The table below lists work function, mean nearest-neighbour distance and density of states near the Fermi level for 13 films with (0001) faces, all calculated with PBEsol in the unnamed code.

```
crystal         crystal structure                     film  work function (eV)  mean nearest-neighbour distance (Å)  DOS within 0.2 eV of the Fermi level (states/eV per atom)
Pr(0001)                        –   8 Å, Pr at the surface               3.513                                3.114                                                      5.965
PrSc2(0001)                     –   8 Å, Sc at the surface               3.895                                3.114                                                      3.118
Lu(0001)                        –  13 Å, Lu at the surface               3.411                                3.310                                                      2.209
InNi3(0001)              P6_3/mmc                    6.2 Å               4.804                                2.512                                                      1.364
CoRu(0001)                      –   9 Å, Co at the surface               4.727                                2.489                                                      1.331
Ti4Al3(0001)               P6_3/m                   11.2 Å               4.371                                2.713                                                      1.017
CuRh(0001)                      –   8 Å, Rh at the surface               5.581                                2.523                                                      0.994
NbSi2(0001)                     –   9 Å, Nb at the surface               4.046                                2.562                                                      0.774
SnPb3(0001)              P6_3/mmc                   14.1 Å               3.777                                3.282                                                      0.727
BaMo3Se3(0001)             P6_3/m                   11.2 Å               3.275                                2.672                                                      0.628
Cu2Sn3(0001)                    –  13 Å, Sn at the surface               4.181                                2.623                                                      0.514
Cu(0001)                        –   8 Å, Cu at the surface               4.932                                2.502                                                      0.363
Pt2Si3(0001)             P6_3/mmc                   12.1 Å               4.349                                2.427                                                      0.296
```

In general, a larger mean nearest-neighbour distance goes with a smaller work function in this table. Not every crystal follows the trend. For CuRh(0001) the mean nearest-neighbour distance is 2.523 Å, larger than the 2.427 Å of Pt2Si3(0001), and still its work function (5.581 eV) is larger than that of Pt2Si3(0001) (4.349 eV). For Pt2Si3(0001) the mean nearest-neighbour distance is 2.427 Å, the smallest in the set, whereas Lu(0001) reaches 3.310 Å, the largest.